The table below lists the degree of spin polarisation near the Fermi level, density of states near the Fermi level and maximum atomic spin moment of 7 crystals that contain chromium, calculated with r2SCAN in VASP. The geometries used here come from an earlier relaxation with PBE. Note on the columns: the mean atomic mass is obtained from the formula, not from the calculations.

```
crystal             degree of spin polarisation (%)  mean atomic mass (u)  DOS within 0.2 eV of the Fermi level (states/eV per atom)  max. spin moment of an atom (μB)
HfCr2AlN4 (P2/m)                               49.9                    46                                                        0.2                              2.61
CrAgWS4 (P2/m)                                 70.4                    67                                                        0.3                              2.64
Ti4CrN5 (R-3m)                                  9.2                    31                                                        0.4                              2.57
Zn2CrTe3 (Imm2)                               100.0                    94                                                        0.4                              3.78
CrSe (zinc blende)                            100.0                    65                                                        0.6                              3.87
CrSe (wurtzite)                               100.0                    65                                                        0.7                              3.87
Cr6CoCu (P-6m2)                                21.6                    54                                                        1.3                              1.38
```

As a rule, though not without exception, a crystal with a higher degree of spin polarisation near the Fermi level also has a larger maximum atomic spin moment. The trend does not hold for every pair. Cr6CoCu has the higher degree of spin polarisation near the Fermi level (21.6 % against 9.2 %), yet its maximum atomic spin moment is smaller than that of Ti4CrN5 (1.38 μB against 2.57 μB).